## Log entry: densities of states near the Fermi level of crystals that contain platinum

I calculated the densities of states near the Fermi level of 11 crystals that contain platinum with PBE in GPAW 26.7.0, and the table below lists the results. Before these runs, the structures were relaxed with PBEsol. Mean atomic masses follow from the formulas alone.

```
crystal	structure	mean atomic mass (u)	DOS within 0.2 eV of the Fermi level (states/eV per atom)
NiPt	P-3m1	126.9	1.87
NiCuPt	half-Heusler	105.8	1.44
PtRu3	Immm	124.6	1.42
Fe3PtSiS2	R-3m	65.0	0.82
FePt	P4/mmm	125.5	0.62
Al2Ni2CuPt	P-4m2	71.7	0.62
Al3CoPt4	P3m1	115.0	0.61
AgPt	NiAs type	151.5	0.39
Zn3Pt3Sn2	P-6m2	127.3	0.34
Al6CoPt3	P3m1	80.6	0.32
NiPd2PtGe4	Pm	94.6	0.31
```

In these crystals the density of states near the Fermi level and the mean atomic mass look unrelated.